Crystals that contain aluminium: densities of states near the Fermi level

I calculated the densities of states near the Fermi level of 12 crystals that contain aluminium with vdW-DF-C09, using SIESTA 5.4.2, and collected the results in the following table. The atomic positions and cell shapes came from an earlier relaxation with r2SCAN. The mean atomic mass followed from the formula and was therefore not one of the calculated results.

<table>
<tr><th>crystal</th><th>mean atomic mass (u)</th><th>DOS within 0.2 eV of the Fermi level (states/eV per atom)</th></tr>
<tr><td>TiTaAl6 (P4/mmm)</td><td>49</td><td>0.281</td></tr>
<tr><td>Hf3TiAl2C2 (P3m1)</td><td>83</td><td>0.322</td></tr>
<tr><td>Al4Ni3Ag (P4/mmm)</td><td>49</td><td>0.324</td></tr>
<tr><td>Ti2AlC (P6_3/mmc)</td><td>34</td><td>0.342</td></tr>
<tr><td>Al5Ni (P4/mmm)</td><td>32</td><td>0.377</td></tr>
<tr><td>Al4Ni3Pd (P4/mmm)</td><td>49</td><td>0.381</td></tr>
<tr><td>Al5Pt (P4/mmm)</td><td>55</td><td>0.391</td></tr>
<tr><td>Al5Cu (P4/mmm)</td><td>33</td><td>0.395</td></tr>
<tr><td>Al4Ni3Pt (P4/mmm)</td><td>60</td><td>0.404</td></tr>
<tr><td>TaAl6Cu (P4/mmm)</td><td>51</td><td>0.516</td></tr>
<tr><td>AlNi (C2/m)</td><td>43</td><td>0.518</td></tr>
<tr><td>Al4RuMo (Cmmm)</td><td>51</td><td>0.906</td></tr>
</table>

Sorting the crystals by mean atomic mass did not bring them into any recognisable order of density of states near the Fermi level.